**Films with (0001) faces and their minimum direct gap, electron affinity and ionisation energy**

Below you'll find 6 films with (0001) faces with their minimum direct gap, electron affinity and ionisation energy. These are calculated values. The method was PBE0@PBE, run in GPAW. Before these calculations, the structures were relaxed with PBE.

| crystal | crystal structure | film | minimum direct gap (eV) | electron affinity (eV) | ionisation energy (eV) |
|---|---|---|---|---|---|
| SiO2(0001) | – | 9 Å, O at the surface | 6.3 | 3.9 | 10.18 |
| Ga2O3(0001) | R-3c | 4.5 Å | 4.7 | 3.2 | 7.89 |
| GeO2(0001) | P3_121 | 5.8 Å | 4.6 | 5.4 | 9.99 |
| SiGe(0001) | R-3m | 6.5 Å, H-capped | 2.7 | 2.8 | 5.49 |
| Ge3N4(0001) | – | 8 Å, N at the surface | 2.6 | 4.6 | 7.15 |
| Li3Sb(0001) | P6_3/mmc | 4.2 Å | 2.4 | 1.4 | 3.77 |

GeO2(0001) has the largest electron affinity in the table, at 5.4 eV. Li3Sb(0001) has the smallest, at 1.4 eV. Crystals with a larger electron affinity mostly have a higher ionisation energy as well. It is a tendency, not a strict rule. Compare GeO2(0001) with SiO2(0001). GeO2(0001) has the larger electron affinity of the two, 5.4 eV against 3.9 eV. Its ionisation energy is still lower, 9.99 eV against 10.18 eV. For the 3 crystals that contain germanium, I get a mean electron affinity of 4.3 eV. The remaining ones give 2.8 eV.